**Computed lattice parameter b, volume per atom and lattice parameter c for crystals of space group Pm that contain fluorine**

Calculations with PBE+D3(BJ) in CP2K have now been completed for 6 crystals of space group Pm that contain fluorine, and the table presents the resulting lattice parameter b, volume per atom and lattice parameter c.

| crystal | b (Å) | volume per atom (Å³) | c (Å) |
|---|---|---|---|
| Ba4Cl5F3 | 4.598 | 26.214 | 9.12 |
| BaSrIClF2 | 4.362 | 25.262 | 8.75 |
| BaPbIClF2 | 4.363 | 25.440 | 8.70 |
| Ba2SrPbI2Cl2F4 | 4.347 | 25.346 | 8.70 |
| Rb3KCl2F2 | 6.278 | 30.973 | 6.44 |
| RbK3Cl2F2 | 5.917 | 28.099 | 6.41 |

The largest lattice parameter b in the table belongs to Rb3KCl2F2 (6.278 Å), the smallest to Ba2SrPbI2Cl2F4 (4.347 Å). Crystals with a larger lattice parameter b tend to have a larger volume per atom as well, although the relation is not strict. One departure from the trend concerns BaSrIClF2 and Ba2SrPbI2Cl2F4. With a lattice parameter b of 4.362 Å, BaSrIClF2 lies above Ba2SrPbI2Cl2F4 at 4.347 Å, but its volume per atom, 25.262 Å³, is smaller than that of Ba2SrPbI2Cl2F4, 25.346 Å³. A distinction can be drawn between the 3 crystals that contain iodine, with a mean lattice parameter b of 4.357 Å, and the rest, with 5.598 Å. It should be stated that calculations of this kind do not establish whether all of these crystals can be made, and some of them exist only on paper.